**Notes on crystals of space group P-4m2: bulk modulus, formation energy and estimated Vickers hardness**

Below are 10 crystals of space group P-4m2. For each, the bulk modulus, formation energy and estimated Vickers hardness were calculated with PBEsol, using VASP.

\begin{tabular}{lrrr}
\hline
crystal & bulk modulus (GPa) & formation energy (eV/atom) & estimated Vickers hardness (GPa) \\
\hline
B2PN & 232.0 & -0.3813 & 32.4 \\
Ga3InAs4 & 63.4 & -0.2670 & 5.6 \\
B2AsP & 154.9 & -0.2167 & 21.7 \\
SiGeSn2 & 57.3 & 0.0857 & 5.1 \\
Ga3InSb4 & 49.0 & -0.0944 & 3.9 \\
SiGe3 & 74.3 & 0.0092 & 8.1 \\
Si5Ge3 & 84.5 & 0.0117 & 8.8 \\
GaAl3N4 & 198.6 & -1.2770 & 17.4 \\
GaAlP2 & 85.8 & -0.4856 & 7.4 \\
In6SbAs2P3 & 57.9 & -0.1534 & 4.1 \\
\hline
\end{tabular}

Among these crystals, the formation energy of SiGeSn2 is highest, namely 0.0857 eV/atom. That of GaAl3N4 is lowest, namely -1.2770 eV/atom. Crystals with a higher formation energy tend to have a lower bulk modulus. The rule is not strict. Not every pair follows this. Si5Ge3 has a formation energy of 0.0117 eV/atom, and In6SbAs2P3 one of -0.1534 eV/atom. The bulk modulus of Si5Ge3 is higher, however, at 84.5 GPa compared with 57.9 GPa. The 3 crystals that contain germanium have a mean formation energy of 0.0355 eV/atom. For the others, the mean is -0.4108 eV/atom.